## Data on maximum atomic spin moment, density of states near the Fermi level and degree of spin polarisation near the Fermi level for crystals that contain nickel

Listed below are 9 crystals that contain nickel with their maximum atomic spin moment, density of states near the Fermi level and degree of spin polarisation near the Fermi level, as obtained from vdW-DF-cx calculations in SIESTA 5.4.2. The crystal structures were relaxed beforehand with PBEsol. Unlike the other quantities, the mean atomic mass requires no calculation beyond the formula.

| crystal | structure | mean atomic mass (u) | max. spin moment of an atom (μB) | DOS within 0.2 eV of the Fermi level (states/eV per atom) | degree of spin polarisation (%) |
|---|---|---|---|---|---|
| Fe2Co2Ni | I4mm | 57.65 | 2.583 | 1.266 | 73 |
| Co2NiCu | Imm2 | 60.03 | 1.578 | 1.105 | 71 |
| NiAg | P3m1 | 83.28 | 0.531 | 1.155 | 66 |
| TiFeCoNi | Pmm2 | 55.33 | 2.513 | 0.925 | 55 |
| Li2FeNiO4 | I-4m2 | 24.05 | 2.758 | 0.613 | 49 |
| NiCu | C2/m | 61.12 | 0.239 | 1.157 | 44 |
| Fe2NiCu | R-3m | 58.48 | 2.325 | 0.857 | 41 |
| FeNiB | Ima2 | 41.78 | 1.870 | 0.789 | 35 |
| Mn2GaInNi4 | R-3m | 66.15 | 3.426 | 0.662 | 28 |

- Across the table, the degree of spin polarisation near the Fermi level ranges from 28 % for Mn2GaInNi4 to 73 % for Fe2Co2Ni.
- Crystals with a higher degree of spin polarisation near the Fermi level tend to have a higher density of states near the Fermi level.
- The tendency does not hold in every case. Compare Co2NiCu and NiCu: the former has the higher degree of spin polarisation near the Fermi level (71 % against 44 %), but its density of states near the Fermi level is lower (1.105 states/eV per atom against 1.157 states/eV per atom).
- Splitting the table into the 3 crystals that contain cobalt and the rest gives a mean degree of spin polarisation near the Fermi level of 66 % for the first group and 44 % for the second.